## Calculated surface energy and mean nearest-neighbour distance for films with (311) faces

For 6 films with (311) faces, surface energy and mean nearest-neighbour distance were calculated with PET-OMat-S in UPET and are given in the table.

\begin{tabular}{lrrrr}
\hline
crystal & crystal structure & film & surface energy (J/m²) & mean nearest-neighbour distance (Å) \\
\hline
Ni(311) & fcc & 11.5 Å & 2.5 & 2.4291 \\
Mo(311) & bcc & 5.7 Å & 3.0 & 2.5387 \\
Ni3Si(311) & Cu3Au type & 6.3 Å & 2.2 & 2.2809 \\
Fe3Pt(311) & Cu3Au type & 6.6 Å & 2.2 & 2.5229 \\
Mg2Ge(311) & antifluorite & 5.8 Å & 1.0 & 2.5812 \\
MnNi3(311) & Cu3Au type & 6.3 Å & 2.5 & 2.4198 \\
\hline
\end{tabular}

Across these crystals, the surface energy showed no clear dependence on the mean nearest-neighbour distance.